# Computed formation energy and volume per atom of crystals of space group Imma

For 14 crystals of space group Imma, formation energy and volume per atom were calculated with PBE+U in VASP and are tabulated below.

| crystal | formation energy (eV/atom) | volume per atom (Å³) |
|---|---|---|
| KCoPtF5 | −2.178 | 15.8 |
| VInCu2F7 | −2.193 | 14.3 |
| CsNiPdF5 | −2.260 | 16.9 |
| LiVSnO4 | −2.335 | 12.0 |
| ZnAlFeO4 | −2.375 | 10.4 |
| RbNi2F5 | −2.414 | 15.4 |
| CsCoNiF6 | −2.513 | 15.7 |
| MnAlGaO4 | −2.532 | 10.7 |
| RbZnCoF6 | −2.577 | 15.8 |
| MnGaTl2F7 | −2.662 | 16.6 |
| RbCdFeF6 | −2.726 | 17.6 |
| CsCdFeF6 | −2.751 | 18.3 |
| Dy2MnSbO7 | −2.961 | 12.5 |
| K2AlCoF7 | −3.223 | 14.2 |

- No clear trend links the volume per atom to the formation energy for these crystals.
- Averaged over the 10 crystals that contain fluorine, the volume per atom is 16.1 Å³. The remaining crystals average 11.4 Å³.
- For VInCu2F7 and K2AlCoF7, the volumes per atom are close (14.3 Å³, 14.2 Å³), the formation energies distinctly apart (−2.193 eV/atom, −3.223 eV/atom).